This table holds the defect formation energy, maximum shift of a host atom and outward shift of the neighbours of 12 bromine vacancies. The numbers come from PET-OMat-S+D3(BJ) calculations run in UPET.

| crystal | crystal structure | defect | defect formation energy (eV) | max. shift of a host atom (Å) | mean outward shift of neighbours (Å) |
|---|---|---|---|---|---|
| ThCa2HfBr12 | Pmm2 | Br vacancy (site 8 of 8), cell of 31 atoms | 2.845 | 0.70 | -0.018 |
| NaBr | R-3m | Br vacancy, +1.5% biaxial strain in the (111) plane, cell of 31 atoms | 4.215 | 0.15 | 0.149 |
| Na2ZnBr4 | Pnma | Br vacancy (site 1 of 3), cell of 27 atoms | 3.686 | 0.16 | -0.157 |
| SbSBr | Pnma | Br vacancy, cell of 23 atoms | 2.378 | 0.10 | 0.081 |
| LiSbBr4 | R-3m | Br vacancy (next to 3 Li), cell of 23 atoms | -2.594 | 2.40 | 0.359 |
| AgBr | rock salt | Br vacancy, cell of 31 atoms | 0.740 | 0.83 | -0.829 |
| Cs3RbI2Br2 | R-3m | Br vacancy, cell of 31 atoms | 4.064 | 0.15 | 0.106 |
| BiBrO | P4/nmm | Br vacancy, cell of 23 atoms | 2.770 | 0.06 | -0.009 |
| K4Br3Cl | Im-3m | Br vacancy, cell of 31 atoms | 3.995 | 0.32 | 0.085 |
| Li2IBr | P3m1 | Br vacancy, cell of 35 atoms | 4.442 | 0.12 | 0.035 |
| ZrBrN | Pmmn | Br vacancy, cell of 23 atoms | 3.268 | 0.13 | 0.093 |
| GaSBr | Pmmn | Br vacancy, cell of 23 atoms | 1.883 | 0.25 | 0.242 |

The outward shift of the neighbours spans from -0.829 Å for the Br vacancy in AgBr to 0.359 Å for the Br vacancy in LiSbBr4. The outward shift of the neighbours does not tell you much about the maximum shift of a host atom here. We see no clear trend.